# The band gaps of crystals of space group P-3m1 that contain oxygen

For 9 crystals of space group P-3m1 that contain oxygen we have calculated the band gaps with TPSS, using VASP 6.6.1, and the results are collected in the following table. The geometries entering these calculations come from a prior relaxation with r2SCAN. The column for the mean atomic mass requires no calculation, as it is given by the formula of each crystal.

\begin{tabular}{lrr}
\hline
crystal & mean atomic mass (u) & band gap (eV) \\
\hline
Ba3Ta2ZnO9 & 65.6 & 3.56 \\
Ba3Ta2NiO9 & 65.1 & 2.10 \\
Hf2SnO6 & 63.5 & 2.81 \\
ZrHf2O6 & 60.5 & 3.66 \\
Hf2GeO6 & 58.4 & 2.38 \\
ReW2O9 & 58.2 & 0.00 \\
Hf2TiO6 & 55.6 & 1.95 \\
ReMo2O9 & 43.5 & 0.00 \\
K2BaMgP2O8 & 30.7 & 5.75 \\
\hline
\end{tabular}

Although the mean atomic mass of Hf2GeO6, 58.4 u, is close to that of ReW2O9, 58.2 u, the band gap of the two is clearly different: 2.38 eV against 0.00 eV. Setting the mean atomic mass beside the band gap, we see no recognizable trend in the values of this table. Averaging over the 3 crystals that contain barium, we obtain a band gap of 3.80 eV, whereas the rest of the table gives 1.80 eV.